### Point defects in crystals that contain phosphorus and their maximum gap near the Fermi level, defect formation energy and maximum shift of a host atom

We ran LDA calculations in VASP 6.6.1 for 10 point defects in crystals that contain phosphorus. The table shows the resulting maximum gap near the Fermi level, defect formation energy and maximum shift of a host atom.

```
crystal      crystal structure                                                                  defect  max. gap near the Fermi level (eV)  defect formation energy (eV)  max. shift of a host atom (Å)
GaInAsP                    R3m  As vacancy, +1.5% biaxial strain in the (0001) plane, cell of 27 atoms                                 0.5                           2.0                          0.521
GaInP2                    P3m1                              In vacancy (site 1 of 2), cell of 31 atoms                                 0.5                           3.7                          0.346
GaP                zinc blende                                      P-on-Ga antisite, cell of 32 atoms                                 0.5                           3.6                          0.052
BP                    wurtzite                                       B-on-P antisite, cell of 36 atoms                                 0.5                           2.3                          0.141
GaAlP2                   P-4m2                              P vacancy (next to 4 Al), cell of 31 atoms                                 0.8                           4.1                          0.224
Al3In2As3P2                R3m                     Al vacancy (next to 1 As and 3 P), cell of 29 atoms                                 0.9                           4.5                          0.355
Al2AsP                    P3m1                     Al vacancy (next to 3 As and 1 P), cell of 31 atoms                                 1.1                           4.1                          0.172
Al2InP3                  I-4m2                                       Al interstitial, cell of 31 atoms                                 1.1                           3.4                          0.132
Al3As2P                   P3m1                                        O interstitial, cell of 37 atoms                                 1.2                          −2.6                          0.510
Ga3PO7                     R3m                                            Ga vacancy, cell of 32 atoms                                 3.3                          10.9                          0.318
```

The maximum shift of a host atom is largest for the As vacancy in GaInAsP (0.521 Å) and smallest for the P-on-Ga antisite in GaP (0.052 Å). The defect formation energy does not tell you much about the maximum shift of a host atom here. We see no clear trend. 4 crystals in the table contain arsenic. Their mean maximum shift of a host atom is 0.390 Å. For the others, the mean is 0.202 Å.

Defect energies here refer to the pure elements as the source and sink of atoms. The defects are neutral.